Table of mean nearest-neighbour distance and density for crystals that contain antimony

This table lists mean nearest-neighbour distance and density for 9 crystals that contain antimony. All values were calculated with MACE-MPA-0 in MACE.

```
crystal      structure  mean nearest-neighbour distance (Å)  density (g/cm³)
Ca2GaSbO6       P4/mmm                                2.085             4.94
Au3SbO4          P-43n                                2.119            10.08
NiSb       zinc blende                                2.483             6.36
Zn2Sb           P4/nmm                                2.808             6.51
AlSb              Immm                                2.866             5.32
K2CuSbBr6        Fm-3m                                2.918             3.74
Li3Sb           P4/mmm                                2.980             3.16
Pa3Sb4           I-43d                                3.115            10.38
ThSbTe          P4/nmm                                3.219             8.89
```

The mean nearest-neighbour distance ranges from 2.085 Å for Ca2GaSbO6 to 3.219 Å for ThSbTe. No clear trend links mean nearest-neighbour distance and density in these data. Ca2GaSbO6 and Au3SbO4 have nearly the same mean nearest-neighbour distance, 2.085 Å and 2.119 Å. Their densities differ clearly, at 4.94 g/cm³ and 10.08 g/cm³.